The data cover 10 gallium vacancies. Their maximum gap near the Fermi level and defect formation energy were computed in VASP at the PBE+D3(BJ) level.

```
crystal,crystal structure,defect,max. gap near the Fermi level (eV),defect formation energy (eV)
GaS,P6_3/mmc,"Ga vacancy, cell of 31 atoms",0.9,3.46
Ga4TeSe2S,P3m1,"Ga vacancy (site 4 of 4), cell of 31 atoms",0.8,2.46
GaInSe2,R3m,"Ga vacancy, cell of 27 atoms",0.7,1.99
Ga2TeSe,P3m1,"Ga vacancy (site 5 of 8), cell of 47 atoms",0.5,2.12
Ga4TeSe3,P3m1,"Ga vacancy (site 3 of 4), cell of 31 atoms",0.4,2.45
Ga3InTe4,P3m1,"Ga vacancy (site 2 of 3), cell of 31 atoms",0.3,1.79
Ga2SeS,P3m1,"Ga vacancy (site 8 of 8), cell of 47 atoms",0.3,3.02
Ga8Se7S,P3m1,"Ga vacancy (site 5 of 8), cell of 47 atoms",0.3,2.57
Ga4Te3S,P3m1,"Ga vacancy (site 1 of 4), −2% biaxial strain in the (0001) plane, cell of 31 atoms",0.3,1.66
GaSe,P6_3mc,"Ga vacancy (site 3 of 4), cell of 47 atoms",0.3,2.57
```

The Ga vacancy in GaS has the highest defect formation energy, with 3.46 eV. The Ga vacancy in Ga4Te3S has the lowest, with 1.66 eV. The maximum gap near the Fermi level varies without a clear pattern when the crystals are compared by defect formation energy.

The Ga vacancy in Ga4TeSe2S and the Ga vacancy in Ga4TeSe3 agree closely in defect formation energy, with 2.46 eV and 2.45 eV. They differ clearly in maximum gap near the Fermi level, with 0.8 eV and 0.4 eV. For the 5 crystals that contain tellurium, the defect formation energy averages 2.10 eV. For all others it averages 2.72 eV.

All defects are neutral. Their energies refer to atoms exchanged with the pure elements.